Calculated elastic constant C12, shear modulus, mean nearest-neighbour distance and elastic constant C11 of crystals of three elements

Below are 10 crystals of three elements with their elastic constant C12, shear modulus, mean nearest-neighbour distance and elastic constant C11. We computed them with r2SCAN+D4, using the unnamed plane-wave code.

| crystal | C12 (GPa) | shear modulus (GPa) | mean nearest-neighbour distance (Å) | C11 (GPa) |
|---|---|---|---|---|
| K4Br3Cl (Im-3m) | 6.3 | 11.22 | 3.39 | 49 |
| Li3SI (R3) | 12.7 | 17.20 | 2.52 | 50 |
| Bi2Te2Se (R-3m) | 18.9 | 17.51 | 3.05 | 74 |
| Ga2TeSe (P-6m2) | 22.4 | 17.18 | 2.50 | 89 |
| Ga2SeS (P-6m2) | 29.1 | 20.51 | 2.39 | 112 |
| Al2SeS (P-6m2) | 29.3 | 18.84 | 2.38 | 109 |
| InCuSe2 (P6_3/mmc) | 32.2 | 9.29 | 2.36 | 67 |
| GaAlSb2 (R3m) | 34.0 | 33.79 | 2.65 | 107 |
| CaMg2N2 (P-3m1) | 66.0 | 83.87 | 2.21 | 236 |
| InCuO2 (P6_3/mmc) | 82.6 | 39.38 | 1.91 | 193 |

Crystals with a larger mean nearest-neighbour distance mostly have a lower elastic constant C12. Not all crystals follow this. GaAlSb2 has a larger mean nearest-neighbour distance than Ga2SeS, 2.65 Å against 2.39 Å. Its elastic constant C12, 34.0 GPa, is still higher than the 29.1 GPa of Ga2SeS. Across the table, the elastic constant C12 ranges from 6.3 GPa for K4Br3Cl to 82.6 GPa for InCuO2.